Crystals that contain scandium: band gap, shear modulus and transverse speed of sound

We ran HSE06 calculations in the unnamed code for 9 crystals that contain scandium. The table shows the resulting band gap, shear modulus and transverse speed of sound.

\begin{tabular}{lrrr}
\hline
crystal & band gap (eV) & shear modulus (GPa) & transverse speed of sound (km/s) \\
\hline
ScN (zinc blende) & 3.63 & 50 & 3.8 \\
MgSc3O (Pm-3m) & 0.00 & 70 & 4.7 \\
ScCu (CsCl type) & 0.00 & 44 & 2.9 \\
Sc2TaNbO8 (P2) & 5.37 & 78 & 3.6 \\
Sc3CoCu2 (P-3m1) & 0.00 & 47 & 3.0 \\
ScWO4 (Cmmm) & 0.00 & 100 & 3.8 \\
ScIn2Cu3O6 (C2/m) & 2.43 & 42 & 2.7 \\
Sc4GaN5 (R-3m) & 1.37 & 140 & 5.4 \\
Sc2O3 (Pnma) & 4.04 & 81 & 4.3 \\
\hline
\end{tabular}

Sc4GaN5 has the highest shear modulus, at 140 GPa. ScIn2Cu3O6 has the lowest shear modulus, at 42 GPa. A higher shear modulus tends to go with a higher transverse speed of sound. Not all crystals follow this. ScWO4 has a higher shear modulus than MgSc3O, 100 GPa against 70 GPa. Its transverse speed of sound, 3.8 km/s, is still lower than the 4.7 km/s of MgSc3O. For the 3 crystals that contain copper, the shear modulus averages 44 GPa. The remaining crystals average 86 GPa.